### Nitrogen interstitials: maximum shift of a host atom and gap between filled and empty levels

Calculations with r2SCAN in VASP 6.6.1 provide the maximum shift of a host atom and gap between filled and empty levels of 10 nitrogen interstitials, which are given in the table below.

```
crystal     crystal structure                            defect  max. shift of a host atom (Å)  gap between filled and empty levels (eV)
Ti5SiN8                   I-4  N interstitial, cell of 29 atoms                           0.85                                      0.41
Si                       Ia-3  N interstitial, cell of 33 atoms                           0.77                                      0.00
ScAlN2                   R-3m  N interstitial, cell of 33 atoms                           0.65                                      0.00
Y3ScIn2N6                Pmmm  N interstitial, cell of 25 atoms                           0.64                                      0.00
MgSiN2                  I-42d  N interstitial, cell of 33 atoms                           0.63                                      1.35
ScInN2                   Amm2  N interstitial, cell of 25 atoms                           0.59                                      0.00
AlN               zinc blende  N interstitial, cell of 33 atoms                           0.51                                      0.87
Si5Ge7N16                  P1  N interstitial, cell of 29 atoms                           0.50                                      1.20
SiGe2Sn3N8               Imm2  N interstitial, cell of 29 atoms                           0.48                                      0.11
BaSi2                  P4_332  N interstitial, cell of 25 atoms                           0.27                                      0.00
```

A mean gap between filled and empty levels of 0.00 eV is found for the 3 crystals that contain scandium, compared with 0.56 eV for the rest. In this table, the gap between filled and empty levels and the maximum shift of a host atom show no clear relation.